# Calculated values of mean nearest-neighbour distance and surface energy across films that contain zinc

Below we give the mean nearest-neighbour distance and surface energy for 9 films that contain zinc, as calculated with rigid-ion Morse in LAMMPS 22 Jul 2025.

```
crystal          crystal structure    film  mean nearest-neighbour distance (Å)  surface energy (J/m²)
Mg4ZnO5(001)                  Immm  22.6 Å                               2.0871                  2.036
Zn2SiO4(110)                 I-42d   9.9 Å                               1.6958                  1.413
Ca4ZnO5(110)                  I4/m  10.6 Å                               2.2370                  1.254
ZnGeO3(10-11)                  R-3   4.1 Å                               1.8663                  1.221
MgZnO2(010)                 Pmc2_1  11.2 Å                               1.9450                  1.218
Mg3ZnO4(100)                I4/mmm  10.7 Å                               2.0958                  1.083
Mg3Zn2O5(110)               I4/mmm   4.2 Å                               2.0880                  1.053
ScZnAlO4(11-20)                R3m   4.9 Å                               1.8643                  0.996
ZnSiO3(11-20)                  R3m  11.0 Å                               1.7369                  0.334
```

Across the table, the mean nearest-neighbour distance gives no clear indication of the surface energy. With almost equal mean nearest-neighbour distance, 2.0871 Å for Mg4ZnO5(001) and 2.0880 Å for Mg3Zn2O5(110), the two crystals still differ clearly in surface energy: 2.036 J/m² against 1.053 J/m². The largest mean nearest-neighbour distance belongs to Ca4ZnO5(110) (2.2370 Å) and the smallest mean nearest-neighbour distance to Zn2SiO4(110) (1.6958 Å).